# Crystals of space group C2/m: effective hole mass and effective electron mass

Calculations with rev-vdW-DF2 in Quantum ESPRESSO supply the effective hole mass and effective electron mass of 14 crystals of space group C2/m, which the following table sets side by side. Unlike the other columns, the mean atomic mass needs no calculation beyond the formula itself.

```
crystal,mean atomic mass (u),hole mass (mₑ),electron mass (mₑ)
GeSnBi4Te8,146.3,0.1,0.12
GeBiSbTe4,130.5,0.1,0.10
In2TeSe,109.1,0.2,0.13
GaTe,98.7,0.2,0.12
PtSn3Se8,98.6,0.3,0.34
Hf2SnS6,74.2,0.6,0.59
PtSn2S6,69.4,0.5,0.44
ZrSeS,67.4,0.4,0.55
Zn3Bi2S2Cl8,64.1,1.5,0.71
CdSnCl4,62.2,1.7,0.65
GeSn3O4,61.6,2.6,0.30
ZnSn3O4,60.7,1.2,0.59
ZrSn2S6,57.9,0.5,0.73
ZnGeO2,42.5,0.9,0.21
```

The table shows an opposing tendency: a larger effective hole mass usually goes with a lower mean atomic mass. With an effective hole mass of 1.5 mₑ, Zn3Bi2S2Cl8 outranks ZrSn2S6 at 0.5 mₑ. Its mean atomic mass, however, comes out higher: 64.1 u for Zn3Bi2S2Cl8 against 57.9 u for ZrSn2S6.